## Crystals of space group C2: density, extinction coefficient at 193 nm, band gap and mean nearest-neighbour distance

Using VASP 6.6.1 and PBEsol, we calculated the density, extinction coefficient at 193 nm, band gap and mean nearest-neighbour distance of 9 crystals of space group C2, and the table that follows lists them for each crystal.

```json
[
  {"crystal": "Cu3Au2Sn", "density (g/cm³)": 12.95, "extinction coefficient at 193 nm": 1.853, "band gap (eV)": 0.0, "mean nearest-neighbour distance (Å)": 2.6375},
  {"crystal": "Mg2Ag4GeSnSe8", "density (g/cm³)": 5.21, "extinction coefficient at 193 nm": 1.938, "band gap (eV)": 0.3, "mean nearest-neighbour distance (Å)": 2.5176},
  {"crystal": "Ag2HgSnSe2S2", "density (g/cm³)": 6.14, "extinction coefficient at 193 nm": 1.795, "band gap (eV)": 0.0, "mean nearest-neighbour distance (Å)": 2.5076},
  {"crystal": "Mg3BeGe4P8", "density (g/cm³)": 3.10, "extinction coefficient at 193 nm": 2.559, "band gap (eV)": 1.0, "mean nearest-neighbour distance (Å)": 2.3232},
  {"crystal": "Sc2In2As3F3", "density (g/cm³)": 4.64, "extinction coefficient at 193 nm": 1.588, "band gap (eV)": 0.2, "mean nearest-neighbour distance (Å)": 2.3102},
  {"crystal": "CaAgAuSiS4", "density (g/cm³)": 4.89, "extinction coefficient at 193 nm": 1.869, "band gap (eV)": 0.5, "mean nearest-neighbour distance (Å)": 2.2886},
  {"crystal": "Sc2In2P3F3", "density (g/cm³)": 3.91, "extinction coefficient at 193 nm": 1.544, "band gap (eV)": 0.4, "mean nearest-neighbour distance (Å)": 2.2584},
  {"crystal": "Sc2In2N3F3", "density (g/cm³)": 5.16, "extinction coefficient at 193 nm": 1.318, "band gap (eV)": 1.7, "mean nearest-neighbour distance (Å)": 2.0784},
  {"crystal": "CuAsN2", "density (g/cm³)": 6.02, "extinction coefficient at 193 nm": 1.441, "band gap (eV)": 0.0, "mean nearest-neighbour distance (Å)": 1.8638}
]
```

As a rule, though not without exceptions, the crystals whose extinction coefficient at 193 nm is higher are also those whose mean nearest-neighbour distance is larger. Not every pair follows the trend. Compare Mg3BeGe4P8 and Cu3Au2Sn: the extinction coefficient at 193 nm is 2.559 for Mg3BeGe4P8 and 1.853 for Cu3Au2Sn, while the mean nearest-neighbour distance is 2.3232 Å and 2.6375 Å, so here the mean nearest-neighbour distance is smaller for the crystal whose extinction coefficient at 193 nm is higher. As for the extinction coefficient at 193 nm, the two ends of the range are marked by Mg3BeGe4P8 with 2.559 and by Sc2In2N3F3 with 1.318.